# Calculated effective hole mass and effective electron mass of crystals of space group Pmmm that contain oxygen

Calculations with mBJ in VASP 6.6.1 were carried out for 9 crystals of space group Pmmm that contain oxygen. The table gives the resulting effective hole mass and effective electron mass. The geometries were taken from an earlier relaxation carried out with r2SCAN. The mean atomic mass listed in the table is not a result of the calculations but follows directly from the chemical formula.

| crystal | hole mass (mₑ) | electron mass (mₑ) | mean atomic mass (u) |
|---|---|---|---|
| HfSiSn2O8 | 2.6 | 0.4 | 48 |
| GeSn3O8 | 2.0 | 0.3 | 46 |
| Zr2HfSiO8 | 3.2 | 0.7 | 43 |
| HfSiGe2O8 | 2.2 | 0.4 | 40 |
| Zr3GeO8 | 2.7 | 0.5 | 40 |
| SiGeSn2O8 | 2.2 | 0.3 | 39 |
| ZrSiGeSnO8 | 3.0 | 0.5 | 37 |
| HfTi2SiO8 | 2.7 | 1.0 | 36 |
| Si3SnO8 | 1.7 | 0.4 | 28 |

The effective hole mass ranges from 1.7 mₑ for Si3SnO8 to 3.2 mₑ for Zr2HfSiO8. Crystals with a larger effective hole mass tend to have a larger effective electron mass as well, although the relation is not strict. Not every pair follows the trend, however. SiGeSn2O8 has a larger effective hole mass than Si3SnO8, with 2.2 mₑ compared with 1.7 mₑ, but its effective electron mass of 0.3 mₑ is smaller than the 0.4 mₑ of Si3SnO8. Dividing the table into the 3 crystals that contain zirconium and the remainder gives mean effective hole masses of 3.0 mₑ and 2.2 mₑ, respectively.